Calculated volume per atom, band gap, density and formation energy for 17 crystals that contain selenium follow. Method: optB88-vdW, program: VASP.

```
crystal               volume per atom (Å³)  band gap (eV)  density (g/cm³)  formation energy (eV/atom)
Se2C (Pbcn)                         29.240           1.85            3.217                        0.69
Ca2TeSe (P-6m2)                     29.347           1.71            4.056                       −1.90
AlCuSeS (I2_12_12_1)                20.397           1.30            4.102                       −0.84
ScZnAsSe (R3m)                      26.089           1.27            4.204                       −0.81
Ga4TeSeS2 (P3m1)                    25.067           0.00            4.551                       −0.57
Ga2TeSe (P-3m1)                     28.400           0.26            5.058                       −0.44
Ga2TeSe (R3m)                       28.323           0.31            5.072                       −0.44
Zn4TeSe3 (P-43m)                    24.872           0.86            5.225                       −0.63
GeSnSe3S (Pm)                       24.258           0.00            5.252                       −0.27
ZrSe2 (CdI2 type)                   25.794           0.29            5.347                       −1.40
GeSnSe4 (P2/m)                      25.029           0.00            5.609                       −0.22
GeSb2Te2Se2 (Pmm2)                  30.773           0.00            5.622                       −0.08
Sb2Se3 (R-3m)                       27.700           0.00            5.760                       −0.28
Sn4TeSe2S (P4/mmm)                  28.369           0.00            5.798                       −0.45
ZnTlAsSe (R3m)                      27.875           0.00            6.309                       −0.20
AlWSe4 (Cmmm)                       22.754           0.00            6.406                       −0.33
HgPb2SeS2 (P-3m1)                   25.947           0.29            8.086                       −0.45
```

Density and band gap tend to move in opposite directions: where density is higher, band gap is usually smaller. HgPb2SeS2 and Ga4TeSeS2 go against this tendency. HgPb2SeS2 has the higher density (8.086 g/cm³ against 4.551 g/cm³), yet its band gap is larger: 0.29 eV against 0.00 eV. Similar density does not mean similar band gap. Zn4TeSe3: 5.225 g/cm³, 0.86 eV. GeSnSe3S: 5.252 g/cm³, 0.00 eV. Density is highest for HgPb2SeS2, at 8.086 g/cm³, and lowest for Se2C, at 3.217 g/cm³.

These calculations do not show whether every one of these crystals can be made. Some exist only on paper.